For 11 crystals that contain tellurium, the Young's modulus and longitudinal speed of sound were calculated with SevenNet-l3i5, using SevenNet, and are collected in the table that follows.

```
crystal       structure  Young's modulus (GPa)  longitudinal speed of sound (km/s)
SnTe2             Fd-3m                  16.32                               2.077
In2SnTe           I-42d                  16.44                               2.745
MoSnTe2S2          Imm2                  17.06                               2.189
NaLiY2Te4            Cm                  34.90                               2.942
ZnCd2Te3          I-4m2                  37.55                               3.211
Zn2Cd3Te5           R3m                  37.99                               3.206
Zn2Cd2Te2SeS       Amm2                  44.75                               3.623
Th4As3PTe4        I-42m                  62.20                               3.415
Sc2Ge3Te3Se3       C2/m                  63.48                               3.764
La2TeSO2           C2/m                  78.51                               4.306
TiTeO4             Cmmm                 199.34                               6.994
```

The highest Young's modulus in the table belongs to TiTeO4 (199.34 GPa), the lowest to SnTe2 (16.32 GPa). In most cases, the crystals whose Young's modulus is higher are also those whose longitudinal speed of sound is higher. Consider, as a counterexample, MoSnTe2S2 and In2SnTe. The Young's modulus is 17.06 GPa for MoSnTe2S2 and 16.44 GPa for In2SnTe, whereas the longitudinal speed of sound is 2.189 km/s and 2.745 km/s, so the longitudinal speed of sound of MoSnTe2S2 is lower despite its higher Young's modulus. If we separate the 3 crystals that contain tin from the rest, we find a mean Young's modulus of 16.61 GPa for them and of 69.84 GPa for the others.